All values in the table were calculated with PBEsol in GPAW and give the density of states near the Fermi level, surface energy, work function and mean nearest-neighbour distance of 12 films that contain copper.

```
crystal          crystal structure    film  DOS within 0.2 eV of the Fermi level (states/eV per atom)  surface energy (J/m²)  work function (eV)  mean nearest-neighbour distance (Å)
CuIr(110)                   P4/mmm  11.3 Å                                                      1.718                  2.494               5.290                               2.5877
CuRu(10-10)                   R-3m   4.5 Å                                                      1.585                  2.460               4.705                               2.4672
HfCu(110)                CsCl type   6.8 Å                                                      1.386                  1.929               4.119                               2.7185
ZrCuSi2(100)                P4/nmm   3.7 Å                                                      0.680                  1.919               4.693                               2.3676
Al6CuRu2(100)                 C2/m  16.7 Å                                                      0.328                  1.730               3.972                               2.5721
Al3NiCu2(10-10)              P-3m1   7.1 Å                                                      0.361                  1.525               4.368                               2.4617
AlCu(11-20)                WC type   6.9 Å                                                      0.355                  1.278               4.232                               2.4786
CuAu3Sn4(100)                 C2/m  16.1 Å                                                      0.439                  1.024               4.600                               2.6725
CuAuBi(100)                 P4/nmm   6.3 Å                                                      0.562                  0.849               4.495                               2.6795
CuAuSn2(10-10)               P-3m1  11.0 Å                                                      0.468                  0.828               4.415                               2.6473
ScCu2PS2(100)               I4/mmm   3.7 Å                                                      1.393                  0.812               5.796                               2.2666
CuAu2Sn(110)                  P4mm   7.5 Å                                                      0.364                  0.665               4.674                               2.6971
```

In the table, the highest density of states near the Fermi level belongs to CuIr(110) (1.718 states/eV per atom) and the lowest density of states near the Fermi level to Al6CuRu2(100) (0.328 states/eV per atom). A larger work function mostly goes with a higher density of states near the Fermi level. Compared with HfCu(110), CuAu2Sn(110) has the larger work function (4.674 eV against 4.119 eV), yet its density of states near the Fermi level is lower, at 0.364 states/eV per atom against 1.386 states/eV per atom.